**Barium vacancies: calculated maximum shift of a host atom, defect formation energy and outward shift of the neighbours**

Below, 16 barium vacancies are listed together with their maximum shift of a host atom, defect formation energy and outward shift of the neighbours, which were obtained from SevenNet-l3i5 calculations in SevenNet.

```
crystal     crystal structure                                                                  defect  max. shift of a host atom (Å)  defect formation energy (eV)  mean outward shift of neighbours (Å)
BaClF                  P4/nmm                                            Ba vacancy, cell of 23 atoms                          0.280                          10.0                                 0.280
Ba3MgNb2O9              P-3m1                              Ba vacancy (site 1 of 2), cell of 29 atoms                          0.089                           8.5                                 0.026
Ba2TiSnO6                Amm2                                            Ba vacancy, cell of 29 atoms                          0.113                           8.3                                 0.066
Ba2SrTi3O9               P4mm                              Ba vacancy (site 2 of 2), cell of 29 atoms                          0.170                           8.3                                 0.016
BaY2O4                 spinel                                            Ba vacancy, cell of 27 atoms                          0.067                           8.1                                 0.066
Ba2HfTiO6               Fm-3m                                            Ba vacancy, cell of 39 atoms                          0.090                           7.9                                 0.063
Ba2TiPbO6                P4mm                                            Ba vacancy, cell of 29 atoms                          0.204                           7.9                                 0.113
Ba2ScTaO6              P4/mmm                                            Ba vacancy, cell of 29 atoms                          0.117                           7.6                                 0.068
BaZrO3       cubic perovskite                                            Ba vacancy, cell of 39 atoms                          0.127                           7.5                                 0.127
BaO                 rock salt                                            Ba vacancy, cell of 31 atoms                          0.200                           5.4                                 0.200
BaAg2SnSe4               I222                                            Ba vacancy, cell of 31 atoms                          0.284                           5.0                                 0.092
Ba3Se2S                 P-6m2                              Ba vacancy (site 2 of 4), cell of 35 atoms                          0.466                           4.7                                 0.152
BaInAuAs2                P3m1                                            Ba vacancy, cell of 29 atoms                          0.117                           3.2                                 0.024
Ba2HfNbO6              P4/mmm                                            Ba vacancy, cell of 29 atoms                          0.109                           2.6                                 0.062
BaMg2Bi2                P-3m1  Ba vacancy, +1.5% biaxial strain in the (0001) plane, cell of 29 atoms                          0.057                           2.6                                 0.034
BaEuSi4                 P-3m1                                            Ba vacancy, cell of 23 atoms                          0.030                           1.5                                -0.011
```

The largest maximum shift of a host atom in the table is found for the Ba vacancy in Ba3Se2S (0.466 Å), the smallest for the Ba vacancy in BaEuSi4 (0.030 Å). Crystals with a larger outward shift of the neighbours tend to have a larger maximum shift of a host atom as well. One exception is given by the Ba vacancy in BaY2O4, whose outward shift of the neighbours (0.066 Å) is larger than that of the Ba vacancy in Ba2SrTi3O9 (0.016 Å) while its maximum shift of a host atom (0.067 Å) is smaller than that of the Ba vacancy in Ba2SrTi3O9 (0.170 Å).